For 15 point defects in crystals that contain iron, the maximum atomic spin moment and density of states near the Fermi level were calculated with PBE in VASP 6.6.1 and collected in the table below.

```json
[
  {"crystal": "FeRu2Si", "crystal structure": "Heusler", "defect": "Au-doped, cell of 32 atoms", "max. spin moment of an atom (μB)": 3.03, "DOS within 0.4 eV of the Fermi level (states/eV per atom)": 0.71},
  {"crystal": "FeB", "crystal structure": "Pnma", "defect": "25% Co", "max. spin moment of an atom (μB)": 1.29, "DOS within 0.4 eV of the Fermi level (states/eV per atom)": 0.74},
  {"crystal": "Fe3Ni4", "crystal structure": "R3m", "defect": "16.7% Mo", "max. spin moment of an atom (μB)": 2.60, "DOS within 0.4 eV of the Fermi level (states/eV per atom)": 1.21},
  {"crystal": "Fe3N", "crystal structure": "P6_322", "defect": "C-doped, cell of 24 atoms", "max. spin moment of an atom (μB)": 2.10, "DOS within 0.4 eV of the Fermi level (states/eV per atom)": 0.85},
  {"crystal": "Fe2WB3", "crystal structure": "Amm2", "defect": "B vacancy (site 2 of 4), cell of 35 atoms", "max. spin moment of an atom (μB)": 1.73, "DOS within 0.4 eV of the Fermi level (states/eV per atom)": 0.62},
  {"crystal": "Lu2Al3Fe", "crystal structure": "R-3m", "defect": "Lu vacancy, cell of 23 atoms", "max. spin moment of an atom (μB)": 2.08, "DOS within 0.4 eV of the Fermi level (states/eV per atom)": 0.77},
  {"crystal": "Fe5Co", "crystal structure": "Cmmm", "defect": "11.1% Ni", "max. spin moment of an atom (μB)": 2.49, "DOS within 0.4 eV of the Fermi level (states/eV per atom)": 0.94},
  {"crystal": "Fe7Co", "crystal structure": "Im-3m", "defect": "Fe vacancy (next to 2 Co and 6 Fe), cell of 31 atoms", "max. spin moment of an atom (μB)": 2.54, "DOS within 0.4 eV of the Fermi level (states/eV per atom)": 0.86},
  {"crystal": "Fe", "crystal structure": "bcc", "defect": "Ag-doped, cell of 32 atoms", "max. spin moment of an atom (μB)": 2.32, "DOS within 0.4 eV of the Fermi level (states/eV per atom)": 0.96},
  {"crystal": "ScFeGe", "crystal structure": "P-62m", "defect": "Ge vacancy (next to 3 Fe and 6 Sc), cell of 26 atoms", "max. spin moment of an atom (μB)": 2.29, "DOS within 0.4 eV of the Fermi level (states/eV per atom)": 0.97},
  {"crystal": "FeNiB2", "crystal structure": "Pmn2_1", "defect": "25% Mn", "max. spin moment of an atom (μB)": 1.23, "DOS within 0.4 eV of the Fermi level (states/eV per atom)": 0.52},
  {"crystal": "VFeCoSi", "crystal structure": "F-43m", "defect": "Co-on-Fe antisite, cell of 32 atoms", "max. spin moment of an atom (μB)": 1.09, "DOS within 0.4 eV of the Fermi level (states/eV per atom)": 0.64},
  {"crystal": "FeNiSb2S2", "crystal structure": "Pm", "defect": "S vacancy (next to 1 Fe, 2 Ni and 1 Sb), cell of 23 atoms", "max. spin moment of an atom (μB)": 1.33, "DOS within 0.4 eV of the Fermi level (states/eV per atom)": 0.58},
  {"crystal": "FeNi6Pt", "crystal structure": "P4/mmm", "defect": "Ag-doped, cell of 32 atoms", "max. spin moment of an atom (μB)": 2.89, "DOS within 0.4 eV of the Fermi level (states/eV per atom)": 1.15},
  {"crystal": "Fe2As", "crystal structure": "P4/nmm", "defect": "As vacancy, cell of 23 atoms", "max. spin moment of an atom (μB)": 2.62, "DOS within 0.4 eV of the Fermi level (states/eV per atom)": 0.93}
]
```

In most pairs of crystals, the one with the higher density of states near the Fermi level also had the larger maximum atomic spin moment. The Ge vacancy in ScFeGe and Au-doped FeRu2Si did not fit this. The density of states near the Fermi level of the Ge vacancy in ScFeGe was higher (0.97 states/eV per atom against 0.71 states/eV per atom), but its maximum atomic spin moment, 2.29 μB, was smaller than the 3.03 μB of Au-doped FeRu2Si.